Crystals of space group R-3m that contain oxygen: formation energy, lattice thermal conductivity at 300 K, minimum direct gap and mean nearest-neighbour distance

The table below lists the formation energy, lattice thermal conductivity at 300 K, minimum direct gap and mean nearest-neighbour distance of 6 crystals of space group R-3m that contain oxygen, all calculated with r2SCAN in VASP.

```
crystal,formation energy (eV/atom),lattice thermal conductivity at 300 K (W/(m K)),minimum direct gap (eV),mean nearest-neighbour distance (Å)
Mg3Cd2O5,-2.268,9,2.38,2.17
Mg2ZnCdO4,-2.183,8,2.40,2.15
Mg3Zn2O5,-2.448,11,3.64,2.10
Mg3ZnSn2O8,-2.307,21,1.90,2.00
Al2CO,-1.490,15,1.22,1.95
Mg3ZnSi2O8,-2.862,16,4.55,1.78
```

Of the crystals in the table, Mg3ZnSn2O8 has the highest lattice thermal conductivity at 300 K, at 21 W/(m K), and Mg2ZnCdO4 has the lowest, at 8 W/(m K). The lattice thermal conductivity at 300 K and the mean nearest-neighbour distance tend to move in opposite directions in this table, although not without exception. Compare Mg3Cd2O5 with Mg2ZnCdO4. Although Mg3Cd2O5 has the higher lattice thermal conductivity at 300 K of the two (9 W/(m K) and 8 W/(m K)), its mean nearest-neighbour distance of 2.17 Å is larger than the 2.15 Å of Mg2ZnCdO4.